The table lists the maximum shift of a host atom and defect formation energy of 16 point defects in crystals that contain arsenic. All values were calculated with PET-OMAD-S+D3(BJ) in UPET.

```
crystal       crystal structure                                                                               defect  max. shift of a host atom (Å)  defect formation energy (eV)
Ga2AsP                      R3m                                  Ga vacancy (next to 1 As and 3 P), cell of 27 atoms                          0.586                         3.923
Sb2As2Te3Se3                R3m                                           Te vacancy (site 1 of 3), cell of 29 atoms                          0.144                         1.822
Al4SbAs2P                    Pm                                                    Li interstitial, cell of 33 atoms                          0.130                        −0.767
AlGa2AsP2                    Cm                                                    Al interstitial, cell of 37 atoms                          0.156                         2.267
AlIn5As6                     Cm                                    As-on-In antisite (site 1 of 5), cell of 36 atoms                          0.104                         1.536
Al2In3As2P3                  Cm                                     P-on-In antisite (site 2 of 3), cell of 30 atoms                          0.297                         1.893
Al6As3PN2                  P31m                                                  Al-on-As antisite, cell of 36 atoms                          0.475                         2.462
Ca3Ag3AsP2                P-62m                                                         Ca vacancy, cell of 26 atoms                          0.176                         3.975
In2AsP                     Pmm2                                    As-on-In antisite (site 4 of 6), cell of 24 atoms                          0.072                         1.767
Ga3AlAs4                   P3m1                                                  Ga-on-Al antisite, cell of 32 atoms                          0.004                         0.188
AlGa2As3                     Cm                                    Ga-on-Al antisite (site 1 of 2), cell of 24 atoms                          0.004                         0.176
Ga4As3P                    Amm2  As vacancy (site 1 of 2), −1.5% biaxial strain in the (001) plane, cell of 47 atoms                          0.499                         2.765
PtSbAs                    P2_13                                                  Sb-on-As antisite, cell of 48 atoms                          0.117                         0.195
GaB3SbAs3                  Pmm2                                            B vacancy (site 2 of 3), cell of 31 atoms                          0.170                         0.551
AlAs                       Pa-3                                                         Al vacancy, cell of 31 atoms                          0.369                         2.618
Ga2SbAs                   P-4m2                                                         As vacancy, cell of 31 atoms                          0.579                         2.720
```

In defect formation energy, the Ga vacancy in Ga2AsP and the Ca vacancy in Ca3Ag3AsP2 hardly differ (3.923 eV and 3.975 eV). In maximum shift of a host atom they differ clearly (0.586 Å and 0.176 Å). As a rule, a higher defect formation energy goes with a larger maximum shift of a host atom in this table. Compare the Ca vacancy in Ca3Ag3AsP2 with the Al-on-As antisite in Al6As3PN2. The defect formation energy is higher for the Ca vacancy in Ca3Ag3AsP2 (3.975 eV against 2.462 eV). The maximum shift of a host atom is smaller for the Ca vacancy in Ca3Ag3AsP2 (0.176 Å against 0.475 Å). This runs against the tendency.